Results for films with (001) faces: electron affinity, ionisation energy and band gap

This entry records the electron affinity, ionisation energy and band gap of 11 films with (001) faces. The values came from HSE06@PBE calculations run in GPAW 26.7.0. Structures used here came from an earlier relaxation with r2SCAN.

```
crystal      crystal structure             film  electron affinity (eV)  ionisation energy (eV)  band gap (eV)
RuSe2(001)                Pa-3            9.0 Å                    4.10                    5.50          1.408
YN(001)              rock salt            7.4 Å                    2.40                    3.89          1.487
NaMgSb(001)             P4/nmm            7.6 Å                    1.61                    3.41          1.796
Li4HN(001)              I4_1/a            7.4 Å                    1.32                    3.22          1.897
SnO2(001)                Fd-3m            8.9 Å                    4.88                    7.54          2.665
SiGeO4(001)            P-42_1m           11.2 Å                    4.81                    7.74          2.928
Si(001)                diamond  4.1 Å, H-capped                    3.08                    6.16          3.078
NaSbO2(001)               C2/c            4.4 Å                    2.02                    5.69          3.670
MgS(001)             rock salt            7.8 Å                    2.39                    6.23          3.843
HfO2(001)                 Pbca            5.0 Å                    3.49                    8.49          5.003
PbF2(001)             P4_12_12           10.0 Å                    2.19                    7.44          5.241
```

At the top of the range for electron affinity stood SnO2(001) with 4.88 eV, and at the bottom stood Li4HN(001) with 1.32 eV. Crystals with a larger electron affinity mostly had a higher ionisation energy as well. RuSe2(001) and PbF2(001) were one exception. Although RuSe2(001) had the larger electron affinity (4.10 eV, against 2.19 eV for PbF2(001)), its ionisation energy of 5.50 eV was lower than the 7.44 eV of PbF2(001). The ionisation energy of YN(001) (3.89 eV) differed clearly from that of MgS(001) (6.23 eV), even though their electron affinity was nearly equal (2.40 eV and 2.39 eV).